Work function and density of states near the Fermi level for a set of films that contain boron

The table below lists the work function and density of states near the Fermi level of 12 films that contain boron, calculated with LDA in SIESTA 5.4.2. All structures used here had first been relaxed with PBEsol.

```
crystal         crystal structure                    film  work function (eV)  DOS within 0.2 eV of the Fermi level (states/eV per atom)
ScB2(11-20)                P6/mmm                   4.7 Å                 3.9                                                      0.685
Co3B(010)                    Pnma                   9.8 Å                 4.1                                                      1.254
AlBPN(010)                     Cm                   4.6 Å                 4.4                                                      0.299
InBSbN(11-20)                 R3m                   9.0 Å                 4.6                                                      0.286
FeCoB(110)                   Fmmm                   7.1 Å                 4.6                                                      0.811
TiB2(11-20)                P6/mmm                   7.5 Å                 4.7                                                      0.452
Co2B(101)                  I4/mcm                   6.4 Å                 4.8                                                      1.297
RuB2(100)                       –  7 Å, Ru at the surface                 5.1                                                      0.301
NiB(001)                     Cmcm                   7.4 Å                 5.3                                                      0.335
MnCoB4(110)                  Pmm2                   9.4 Å                 5.3                                                      0.395
Ir2Ru3B10(100)                  –  7 Å, Ir at the surface                 5.4                                                      0.312
FeNiB2(010)                     –  9 Å, Fe at the surface                 5.4                                                      0.463
```

For the crystals listed, the density of states near the Fermi level and the work function appear to be unrelated in any clear way. The 4 crystals that contain cobalt have a mean density of states near the Fermi level of 0.939 states/eV per atom, and the others one of 0.392 states/eV per atom. Co2B(101) shows the highest density of states near the Fermi level in the table (1.297 states/eV per atom), while the lowest belongs to InBSbN(11-20) (0.286 states/eV per atom).